Band gap, electron affinity and ionisation energy of films with (010) faces

Here we look at 8 films with (010) faces. Their band gap, electron affinity and ionisation energy were calculated with HSE06 in VASP and are given in the table. Before these calculations, the structures were relaxed with a different method, r2SCAN.

| crystal | crystal structure | film | band gap (eV) | electron affinity (eV) | ionisation energy (eV) |
|---|---|---|---|---|---|
| Al5SbAs2P2(010) | Imm2 | 6.0 Å | 0.4 | 4.9 | 5.269 |
| Si2Ge3Sn(010) | Imm2 | 18.2 Å, H-capped | 1.1 | 3.4 | 4.448 |
| GaIn4Sb3As2(010) | Cm | 8.9 Å | 1.5 | 3.6 | 5.070 |
| Sc2Ge2Te4Se(010) | Cm | 8.6 Å | 1.6 | 3.6 | 5.240 |
| Zn5Te4Se(010) | Cm | 6.4 Å | 2.4 | 3.4 | 5.829 |
| Mg5ZnO6(010) | Cmmm | 19.0 Å | 4.0 | 1.5 | 5.476 |
| V2CdO6(010) | C2/m | 7.2 Å | 4.3 | 4.2 | 8.543 |
| MgSc2GeO6(010) | P2_1/c | 10.6 Å | 4.6 | 2.8 | 7.422 |

Of the crystals in the table, MgSc2GeO6(010) has the largest band gap, at 4.6 eV, and Al5SbAs2P2(010) has the smallest band gap, at 0.4 eV. As a rule of thumb for this table, the ionisation energy is higher in crystals whose band gap is larger. Not every pair fits. GaIn4Sb3As2(010) has a band gap of 1.5 eV and Al5SbAs2P2(010) one of 0.4 eV, so the band gap of GaIn4Sb3As2(010) is larger, but the ionisation energy of GaIn4Sb3As2(010) is lower: 5.070 eV, compared with 5.269 eV for Al5SbAs2P2(010).